We calculated mean nearest-neighbour distance, formation energy, c-axis product of resistivity and mean free path and basal-plane Drude plasma energy for 13 crystals of space group R3m. The method was PBE, and the program was VASP.

```
crystal   mean nearest-neighbour distance (Å)  formation energy (eV/atom)  c-axis product of resistivity and mean free path (×10⁻¹⁶ Ω m²)  basal-plane Drude plasma energy (eV)
Al3CuAg                                  2.71                      −0.025                                                            10.0                                  7.24
VWAsC                                    2.23                      −0.224                                                            10.8                                  3.62
TiMoN                                    2.09                      −0.778                                                            11.3                                  4.23
Al2Cu2Ag                                 2.63                      −0.060                                                            11.4                                  7.13
AlCoNi2                                  2.47                      −0.105                                                            12.0                                  4.85
TiCrC                                    2.01                      −0.378                                                            12.7                                  3.40
TiNbCN                                   2.17                      −1.110                                                            13.3                                  6.96
ZrNbCN                                   2.25                      −1.125                                                            13.5                                  6.65
HfNbCN                                   2.25                      −1.152                                                            14.3                                  6.93
CrWMoC2                                  2.06                       0.027                                                            16.6                                  4.93
Al2Cu2Pt                                 2.59                      −0.262                                                            16.9                                  6.59
HfVMoC2                                  2.13                      −0.493                                                            18.7                                  3.80
VWCN                                     2.07                      −0.342                                                            28.5                                  5.96
```

As a tendency, a higher basal-plane Drude plasma energy goes with a larger mean nearest-neighbour distance. TiNbCN and AlCoNi2 go against the tendency. The basal-plane Drude plasma energy is higher for TiNbCN, at 6.96 eV against 4.85 eV. Its mean nearest-neighbour distance is still smaller, at 2.17 Å against 2.47 Å. A further exception is CrWMoC2 compared with VWAsC. The basal-plane Drude plasma energy of CrWMoC2 is higher: 4.93 eV versus 3.62 eV. Its mean nearest-neighbour distance is still smaller: 2.06 Å versus 2.23 Å.